**Results for sheets that contain selenium: band gap and interlayer binding energy**

For 11 sheets that contain selenium, the band gap and interlayer binding energy were calculated with PBE+D3(BJ) using GPAW 26.7.0, and the results are gathered in the following table.

| crystal | form | band gap (eV) | binding energy of the two layers (J/m²) |
|---|---|---|---|
| Ga2TeSe | turned 180°, Te over a hollow | 0.907 | 0.31 |
| WTeSe | turned 180°, Se over Te | 0.836 | 0.39 |
| SnSeS | turned 180°, Se over Se | 0.816 | 0.33 |
| Y2Te2Se | turned 180°, Te over Y | 0.696 | 0.36 |
| ZrSeS | turned 180°, S over S | 0.546 | 0.38 |
| Sb2Te2Se | turned 180°, Se over Te | 0.361 | 0.23 |
| SnTeSe | turned 180°, Te over Te | 0.000 | 0.43 |
| ScSbTe2Se | turned 180°, Te over Se | 0.000 | 0.43 |
| NbSeS | turned 180°, Se over a hollow | 0.000 | 0.60 |
| TiSeS | parallel, Se over Ti | 0.000 | 0.44 |
| GaSbTeSe2 | parallel, Se over Se | 0.000 | 0.45 |

Looking across the table, the interlayer binding energy is mostly lower where the band gap is larger, even if this does not hold for every pair of crystals. WTeSe runs against this tendency: its band gap of 0.836 eV is larger than that of Sb2Te2Se (0.361 eV), yet its interlayer binding energy, 0.39 J/m², is higher than the 0.23 J/m² found for Sb2Te2Se. The mean band gap is 0.120 eV among the 3 crystals that contain antimony and 0.475 eV among those that do not.